MACE calculations with MACE-MPA-0 give the volume per atom and density of the 11 crystals that contain sulfur listed here. Mean atomic masses derive from the chemical formulas, not from the calculations.

| crystal | structure | mean atomic mass (u) | volume per atom (Å³) | density (g/cm³) |
|---|---|---|---|---|
| La4BiSbS4 | P4/mmm | 101.5 | 30.4 | 5.54 |
| Sn2TeS | Cm | 99.3 | 28.8 | 5.72 |
| K2TlBi3S6 | C2/m | 91.8 | 28.0 | 5.45 |
| BeAu4S6 | R-3m | 89.9 | 23.1 | 6.47 |
| MoTeS | F-43m | 85.2 | 22.7 | 6.23 |
| MgCd3Se3S | R3m | 78.8 | 28.4 | 4.60 |
| Ba3SrTaNbS9 | P3m1 | 70.8 | 27.8 | 4.24 |
| RbInS2 | P6_3/mmc | 66.1 | 25.9 | 4.23 |
| Na2TaNbS6 | R3 | 51.2 | 22.2 | 3.84 |
| Co3S4 | Fd-3m | 43.6 | 14.3 | 5.06 |
| Mg6SeS5 | P3m1 | 32.1 | 23.9 | 2.23 |

Among these crystals, La4BiSbS4 shows the largest volume per atom and Co3S4 the smallest, with 30.4 Å³ and 14.3 Å³. Where the mean atomic mass is higher, the volume per atom is usually larger too. An exception is BeAu4S6: its mean atomic mass is higher than that of Ba3SrTaNbS9 (89.9 u against 70.8 u), yet its volume per atom is smaller (23.1 Å³ against 27.8 Å³).